Each row of the table is one of 8 crystals of space group P3m1 that contain sulfur, and the columns give the band gap, effective hole mass and effective electron mass. These values were obtained by calculation with PBEsol in GPAW 26.7.0.

| crystal | band gap (eV) | hole mass (mₑ) | electron mass (mₑ) |
|---|---|---|---|
| BeCd3Se2S2 | 0.83 | 0.33 | 0.12 |
| ZnPbS2 | 0.65 | 0.55 | 0.41 |
| Zn2BeCd3S6 | 1.39 | 0.43 | 0.17 |
| Zn6Te2SeS3 | 0.33 | 0.29 | 0.12 |
| Zn2Cd4Se5S | 0.59 | 0.23 | 0.07 |
| Zn6SeS5 | 1.58 | 0.41 | 0.16 |
| Ca2Zn2SeS3 | 1.44 | 0.41 | 0.18 |
| Zn2CdSeS2 | 0.64 | 0.30 | 0.11 |

As a rough rule, crystals with a larger effective hole mass also tend to have a larger effective electron mass. Not every pair follows this rule. Zn2BeCd3S6 has a larger effective hole mass than Ca2Zn2SeS3 (0.43 mₑ against 0.41 mₑ), yet its effective electron mass is smaller: 0.17 mₑ against 0.18 mₑ. If we take only the crystals that contain cadmium, there are 4 of them, and their mean effective electron mass is 0.12 mₑ. The remaining ones come to 0.22 mₑ. For effective electron mass, the table runs from 0.07 mₑ for Zn2Cd4Se5S up to 0.41 mₑ for ZnPbS2. With PBEsol, calculated band gaps are usually smaller than those found by measurement.